The table below lists effective hole mass and band gap for 13 crystals that contain aluminium, calculated with MS2 in VASP. Before these calculations, all structures were relaxed with PBEsol. The mean atomic mass column comes from the formulas, not from the calculations.

```
crystal            hole mass (mₑ)  band gap (eV)  mean atomic mass (u)
Al7GaSb4As4 (Cm)            0.257            0.8                    65
Y2AlBN4 (Pm)                1.507            0.5                    34
AlIn3SbP3 (R3m)             0.203            0.6                    73
Sc2AlBN4 (Pm)               1.948            0.5                    23
ScAlO3 (R3c)                1.084            5.3                    24
AlGaIn2N4 (P3m1)            0.281            0.5                    48
Al5As4P (I-4m2)             0.305            1.8                    47
YAlN2 (I4_1/amd)            0.445            1.3                    36
Sc2AlGaO6 (R3)              1.570            4.9                    28
Al4SbAs3 (I-42m)            0.268            1.5                    57
AlGaInAs3 (Imm2)            0.149            0.9                    73
AlGa4InN6 (P3m1)            0.593            1.1                    42
AlIn2SbAs2 (P3m1)           0.078            0.3                    88
```

Crystals with a higher mean atomic mass tend to have a smaller effective hole mass, though not in every case. The tendency does not hold for Y2AlBN4 and ScAlO3. Although Y2AlBN4 has the higher mean atomic mass, 34 u compared with 24 u, its effective hole mass of 1.507 mₑ is larger than the 1.084 mₑ of ScAlO3. Of all entries, Sc2AlBN4 shows the largest effective hole mass (1.948 mₑ) and AlIn2SbAs2 the smallest (0.078 mₑ). The mean effective hole mass is 1.534 mₑ for the 3 crystals that contain scandium and 0.409 mₑ for the rest.